**Crystals of four elements compared by formation energy, volume per atom and net spin moment per atom outside the frozen 4f shells**

We calculated the formation energy, volume per atom and net spin moment per atom outside the frozen 4f shells for 6 crystals of four elements with PBE+U in VASP, and the results are listed below. The mean atomic mass only depends on which atoms are in the formula, so it is not part of the calculated results.

```json
[
  {"crystal": "Dy2NiRuO6", "structure": "P2_1/c", "mean atomic mass (u)": 58, "formation energy (eV/atom)": -2.689, "volume per atom (Å³)": 11.5, "net moment per atom, without frozen 4f (μB)": 0.000},
  {"crystal": "Sr2Nd2Mn3O10", "structure": "I4/mmm", "mean atomic mass (u)": 46, "formation energy (eV/atom)": -2.827, "volume per atom (Å³)": 12.5, "net moment per atom, without frozen 4f (μB)": 0.647},
  {"crystal": "SmGdFe4Co13", "structure": "R3m", "mean atomic mass (u)": 68, "formation energy (eV/atom)": -0.084, "volume per atom (Å³)": 13.0, "net moment per atom, without frozen 4f (μB)": 1.127},
  {"crystal": "Pr2MnGe2O8", "structure": "Imm2", "mean atomic mass (u)": 47, "formation energy (eV/atom)": -2.826, "volume per atom (Å³)": 13.5, "net moment per atom, without frozen 4f (μB)": 0.000},
  {"crystal": "Sr3SmV2O9", "structure": "P6_3/mmc", "mean atomic mass (u)": 44, "formation energy (eV/atom)": -3.030, "volume per atom (Å³)": 14.3, "net moment per atom, without frozen 4f (μB)": 0.067},
  {"crystal": "EuEr4Rh6Sn18", "structure": "F-43m", "mean atomic mass (u)": 123, "formation energy (eV/atom)": -0.546, "volume per atom (Å³)": 23.7, "net moment per atom, without frozen 4f (μB)": 0.244}
]
```

There is a tendency here: a higher formation energy usually goes along with a higher mean atomic mass. Here is one case that does not fit: the formation energy is −0.084 eV/atom for SmGdFe4Co13 and −0.546 eV/atom for EuEr4Rh6Sn18, while the mean atomic mass is 68 u for SmGdFe4Co13 and 123 u for EuEr4Rh6Sn18, so SmGdFe4Co13 has the lower mean atomic mass of the two. The highest formation energy belongs to SmGdFe4Co13 (−0.084 eV/atom), and the lowest to Sr3SmV2O9 (−3.030 eV/atom).